This table holds 21 films with (010) faces. For each one it gives the surface energy and work function, as calculated with PBEsol in Quantum ESPRESSO 7.5.

```
crystal           crystal structure    film  surface energy (J/m²)  work function (eV)
LiB2C4(010)                    Amm2   3.9 Å                    3.8               5.246
FeNiB2(010)                    Amm2   7.1 Å                    3.3               4.816
Ta2NbN3(010)                   Amm2   5.9 Å                    3.3               4.303
ZrHf3N4(010)                   C2/m   6.4 Å                    3.0               3.449
ZrTi3N4(010)                   C2/m   4.6 Å                    3.0               3.154
MnFeCo2(010)                   Imm2   8.0 Å                    2.6               4.826
ZrHfPdPtSi2(010)             Pmc2_1  22.6 Å                    2.5               3.685
TiNi(010)                    P2_1/m   6.0 Å                    2.5               4.293
CoNiCu(010)                    Imm2   8.8 Å                    2.5               4.934
YScN2(010)                     C2/m  14.9 Å                    2.4               2.942
Ni2SiGe(010)                 Pmc2_1  11.2 Å                    2.2               4.481
NiSi(010)                      Pmmn   8.2 Å                    1.9               4.936
TaNbSb2(010)                   Imm2   5.6 Å                    1.8               4.254
NiPdSi2(010)                   Pmmn   8.2 Å                    1.6               4.904
TiNbSi2(010)                   Cmmm   4.5 Å                    1.4               3.772
Al5SbAs2P2(010)                Imm2   6.0 Å                    0.9               5.006
In3SbP2(010)                   Imm2   6.4 Å                    0.7               4.625
TaTe2(010)                     C2/m   5.4 Å                    0.7               5.059
Ba2Sn(010)                     Pnma   8.3 Å                    0.6               2.727
CoTe2(010)                     Pnnm  12.4 Å                    0.5               4.783
Cs2Rb(010)                     Fmmm  11.3 Å                    0.1               2.107
```

The surface energy is highest for LiB2C4(010) (3.8 J/m²) and lowest for Cs2Rb(010) (0.1 J/m²). The surface energy does not follow the work function in any clear way here. CoNiCu(010) and Al5SbAs2P2(010) have nearly the same work function: 4.934 eV and 5.006 eV. Their surface energy differs clearly, 2.5 J/m² against 0.9 J/m². Of the crystals here, 4 contain nitrogen. For them the mean surface energy is 2.9 J/m², against 1.7 J/m² for the others.